# Crystals that contain aluminium: density and minimum optical phonon frequency

Here are 11 crystals that contain aluminium with their density and minimum optical phonon frequency. The values come from MACE-MPA-0 calculations run in MACE 0.3.16.

```
crystal            density (g/cm³)  min. optical phonon at Γ (cm⁻¹)
AlRuBi2O6 (C2/m)               8.7                           -165.6
AlCoCu2 (P4mm)                 7.4                            160.1
AlInCdO4 (Imma)                6.0                             98.7
LiLu4AlS8 (F-43m)              5.1                             43.7
AlGa7As6N2 (R3m)               5.1                             29.9
Al2Ga2Sb3N (Pm)                4.8                            -85.3
AlFeO3 (R3c)                   4.5                            179.8
ScAl2InN4 (I-4)                4.4                            172.6
Al3Sb2As4P (Imm2)              4.2                            -47.0
AlGa4P5 (R3m)                  3.7                             54.6
Al4Cu (Ccce)                   3.3                             60.1
```

Minimum optical phonon frequency and density don't follow each other in any obvious way here. AlFeO3 has the highest minimum optical phonon frequency in the table at 179.8 cm⁻¹, and AlRuBi2O6 the lowest at -165.6 cm⁻¹. Phonon frequencies are listed below. The negative ones are imaginary frequencies, which means this form of the structure is not stable.